The table lists the band gaps of 6 crystals that contain barium, calculated with r2SCAN in VASP 6.6.1. The crystal structures had been relaxed with PBEsol before these calculations. Unlike the other values, the mean atomic mass comes directly from the formula.

| crystal | structure | band gap (eV) | mean atomic mass (u) |
|---|---|---|---|
| Ba2TiTaO6 | P4/mmm | 0.000 | 59.95 |
| BaSrFeBiO6 | F-43m | 0.000 | 58.58 |
| BaCaMn2Bi4 | P4mm | 0.000 | 140.40 |
| BaTeO4 | F-43m | 2.641 | 54.82 |
| Ba2SnO4 | I4/mmm | 3.347 | 65.34 |
| BaHf2SnO6 | Pmm2 | 3.640 | 70.90 |

Knowing the mean atomic mass of a crystal in this table says little about its band gap.